# Results for crystals that contain gallium: maximum zone-centre phonon frequency without LO shift, volume per atom and minimum optical phonon frequency

This table collects the maximum zone-centre phonon frequency without LO shift, volume per atom and minimum optical phonon frequency of 14 crystals that contain gallium. Each value was calculated in SevenNet 0.13.0 with SevenNet-l3i5.

| crystal | structure | max. phonon at Γ, no LO shift (cm⁻¹) | volume per atom (Å³) | min. optical phonon at Γ (cm⁻¹) |
|---|---|---|---|---|
| Ga2CdSiO6 | P-6m2 | 965.6 | 12.36 | -276.9 |
| Al2GaBN4 | Cm | 829.9 | 9.72 | -300.1 |
| AlGa4N5 | R-3m | 771.3 | 9.49 | 71.6 |
| BaCaGaRuO6 | F-43m | 728.4 | 12.60 | -173.2 |
| Na2AlGaO4 | P-3m1 | 669.6 | 12.07 | -153.5 |
| Al2Ga4P3N3 | P3m1 | 584.9 | 15.79 | 54.1 |
| Zn4GaCuO6 | P2/m | 542.6 | 10.37 | -123.8 |
| Ti2GaN | R3m | 487.8 | 13.11 | 104.2 |
| Al3GaS6 | R-3 | 417.6 | 18.47 | 101.8 |
| Al2Ga2InAs5 | Imm2 | 341.8 | 24.91 | 57.1 |
| Ga6InSb5P2 | R3m | 330.6 | 27.51 | 21.4 |
| Ga2FeAu | P4/mmm | 240.0 | 14.38 | -46.4 |
| GaRu3 | P6_3/mmc | 223.1 | 14.10 | 42.1 |
| GaAuPdSn | P3m1 | 164.3 | 20.36 | 59.5 |

The volume per atom and the maximum zone-centre phonon frequency without LO shift tend to move in opposite directions: where the volume per atom is larger, the maximum zone-centre phonon frequency without LO shift is mostly lower. One counterexample is BaCaGaRuO6, whose volume per atom of 12.60 Å³ is larger than that of Zn4GaCuO6 (10.37 Å³). Its maximum zone-centre phonon frequency without LO shift of 728.4 cm⁻¹ is nevertheless higher than the 542.6 cm⁻¹ found for Zn4GaCuO6. Likewise, Al3GaS6 has a larger volume per atom than GaRu3 (18.47 Å³ versus 14.10 Å³), while its maximum zone-centre phonon frequency without LO shift is higher, at 417.6 cm⁻¹ against 223.1 cm⁻¹. Of the crystals in the table, 4 contain oxygen. Their mean volume per atom is 11.85 Å³, against 16.78 Å³ for the others. In the phonon table, negative frequencies denote imaginary modes. An imaginary mode shows that the structure is not stable in this form.